# Calculated gap between filled and empty levels, maximum shift of a host atom and defect formation energy for a set of oxygen interstitials

Using PBE within Quantum ESPRESSO, we calculated the gap between filled and empty levels, maximum shift of a host atom and defect formation energy of 9 oxygen interstitials. The results are collected in the table.

```
crystal  crystal structure                            defect  gap between filled and empty levels (eV)  max. shift of a host atom (Å)  defect formation energy (eV)
Sc4InN5               C2/m  O interstitial, cell of 31 atoms                                       1.1                           0.63                          0.84
Al3InN4               P3m1  O interstitial, cell of 33 atoms                                       1.4                           0.63                          0.93
GeO2                  Pa-3  O interstitial, cell of 25 atoms                                       0.9                           0.57                          4.88
ZnTe           zinc blende  O interstitial, cell of 33 atoms                                       1.1                           0.51                         −0.16
Zn2SeS                P3m1  O interstitial, cell of 37 atoms                                       1.5                           0.45                          0.11
ScInO3            P6_3/mmc  O interstitial, cell of 31 atoms                                       2.1                           0.66                          1.37
Si                 diamond  O interstitial, cell of 55 atoms                                       0.7                           0.39                         −2.37
Zr3PtS8               R-3m  O interstitial, cell of 25 atoms                                       0.0                           0.04                          2.44
BaWO4               I4_1/a  O interstitial, cell of 25 atoms                                       3.7                           0.86                          1.21
```

With some exceptions, the crystals with a larger gap between filled and empty levels also show a larger maximum shift of a host atom. One departure from the trend concerns the O interstitial in Zn2SeS and the O interstitial in Sc4InN5: the gap between filled and empty levels of the O interstitial in Zn2SeS is larger (1.5 eV versus 1.1 eV), yet its maximum shift of a host atom (0.45 Å) is smaller than that of the O interstitial in Sc4InN5 (0.63 Å).

The largest gap between filled and empty levels in the table, 3.7 eV, belongs to the O interstitial in BaWO4, and the smallest, 0.0 eV, to the O interstitial in Zr3PtS8. Separating the 3 crystals that contain oxygen from the rest gives mean gap between filled and empty levels values of 2.2 eV and 1.0 eV, respectively. Defect energies are reported for neutral defects, with atoms exchanged against the pure elements.